Films with (010) faces that contain phosphorus: electron affinity, ionisation energy and minimum direct gap

The table below lists electron affinity, ionisation energy and minimum direct gap for 9 films with (010) faces that contain phosphorus. All values were calculated with PBE in SIESTA. Structures were not relaxed in these runs. They had been relaxed earlier with PBEsol.

```
crystal	crystal structure	film	electron affinity (eV)	ionisation energy (eV)	minimum direct gap (eV)
Ga2InP3(010)	Imm2	5.9 Å	5.00	5.21	0.840
Al6SbAs3P2(010)	Cm	18.1 Å	4.27	4.94	1.123
Si2P2S(010)	Cmc2_1	12.5 Å	4.25	5.49	1.338
AlBP2(010)	Cm	6.6 Å	4.23	5.10	0.891
AlGaIn2As3P(010)	Cm	10.3 Å	4.04	4.97	1.240
Al3In2As4P(010)	Imm2	8.2 Å	4.00	5.01	1.499
AlGaAsP(010)	Pmc2_1	20.4 Å	3.97	5.01	1.344
AlIn4Sb2P3(010)	R3m	8.6 Å	3.77	4.87	1.191
Al2Ga3AsP4(010)	Cm	3.9 Å	3.61	5.56	2.129
```

Crystals with a larger minimum direct gap mostly have a smaller electron affinity. The trend fails for Si2P2S(010) and AlIn4Sb2P3(010). Of the two, Si2P2S(010) has the larger minimum direct gap, at 1.338 eV against 1.191 eV. Yet its electron affinity of 4.25 eV is larger than the 3.77 eV of AlIn4Sb2P3(010).